Below you will find 11 crystals that contain mercury. Their formation energy, density and mean nearest-neighbour distance were calculated with MACE-MPA-0, and MACE 0.3.16 was the program used.

| crystal | structure | formation energy (eV/atom) | density (g/cm³) | mean nearest-neighbour distance (Å) |
|---|---|---|---|---|
| Hg2GePbO6 | R32 | -0.8969 | 9.83 | 2.0725 |
| Ti2CdHg | Heusler | 0.0592 | 8.94 | 2.9109 |
| MgHg3O4 | Pm | -0.9113 | 8.54 | 2.1360 |
| Mg2HgO3 | P-3m1 | -1.9049 | 7.27 | 2.1864 |
| Zn2HgTe3 | I2_12_12_1 | -0.2517 | 6.99 | 2.7446 |
| ZnHg3Se2S2 | Cm | -0.3028 | 6.80 | 2.5147 |
| CdHgS2 | P3m1 | -0.3911 | 5.86 | 2.5837 |
| Cd5HgTe6 | P3m1 | -0.4424 | 5.73 | 2.8789 |
| Na2HgO2 | I4/mmm | -1.1812 | 5.66 | 2.1520 |
| Sr2Ga2HgO6 | R-3m | -1.8225 | 5.38 | 1.9705 |
| Mg5HgTe5S | Cm | -0.8435 | 4.16 | 2.7217 |

Looking down the column, Ti2CdHg has the largest mean nearest-neighbour distance in the table (2.9109 Å), while Sr2Ga2HgO6 has the smallest (1.9705 Å). One trend stands out: when the mean nearest-neighbour distance is larger, the formation energy is in most cases higher too. Looking closely, Mg2HgO3 and Hg2GePbO6 do not fit the pattern. The mean nearest-neighbour distance is 2.1864 Å for Mg2HgO3 and 2.0725 Å for Hg2GePbO6, while the formation energy is -1.9049 eV/atom for Mg2HgO3 and -0.8969 eV/atom for Hg2GePbO6, so the formation energy of Mg2HgO3 is lower.